## Table of distance to the site's neighbours and change in volume per atom for point defects in crystals that contain iron

Below are distance to the site's neighbours and change in volume per atom of 18 point defects in crystals that contain iron. All values were calculated in MACE 0.3.16 with MACE-MPA-0.

```
crystal     crystal structure                                             defect  mean distance to neighbours (Å)  change in volume (%)
FeAsO3                    R3m                         Ti-doped, cell of 30 atoms                             1.85                  4.32
FeS2                     Pnnm                         Sb-doped, cell of 24 atoms                             2.43                  2.80
MnFeNi5Pt              P4/mmm                                             20% Li                             2.58                  2.04
Fe6Co5Ni                 Pmmm                                             20% Zn                             2.55                  1.80
ZrFe4P2              P4_2/mnm                         As-doped, cell of 28 atoms                             2.36                  1.34
FePt                   P4/mmm  12.5% Au, +1.6% biaxial strain in the (001) plane                             2.75                  1.33
Fe5Ni4Pt                 P2/m                                             25% Cu                             2.60                  0.92
Fe3Ni3Pt2               P-4m2                                           16.7% Ga                             2.66                  0.85
Fe6CoPt                P4/mmm                         Al-doped, cell of 32 atoms                             2.53                  0.60
Li3FeN2                  Ibam                         Cu-doped, cell of 24 atoms                             2.30                  0.56
FeSb3                    Im-3                         Bi-doped, cell of 32 atoms                             2.62                  0.47
Fe2CoNi                P4/mmm                                           12.5% Cu                             2.65                  0.25
CaFe2As2               I4/mmm                         Co-doped, cell of 25 atoms                             2.32                  0.18
MnFeNi4Pd2                 Pm                                           12.5% Pt                             2.64                  0.11
Fe3Ni8Pt                 Pmmm                                           3.12% Co                             2.52                  0.05
FeCo2NiB2                  Cm                         Cr-doped, cell of 36 atoms                             2.48                 −0.11
BaFeF4                 Cmc2_1                         Cu-doped, cell of 24 atoms                             2.19                 −0.74
FeSi                    P2_13                          P-doped, cell of 32 atoms                             2.52                 −0.83
```

Across the table, distance to the site's neighbours and change in volume per atom vary without a clear relation. With distance to the site's neighbours values of 2.55 Å and 2.52 Å, Fe6Co5Ni with 20% Zn and P-doped FeSi are close, yet their change in volume per atom differs clearly: 1.80 % against −0.83 %.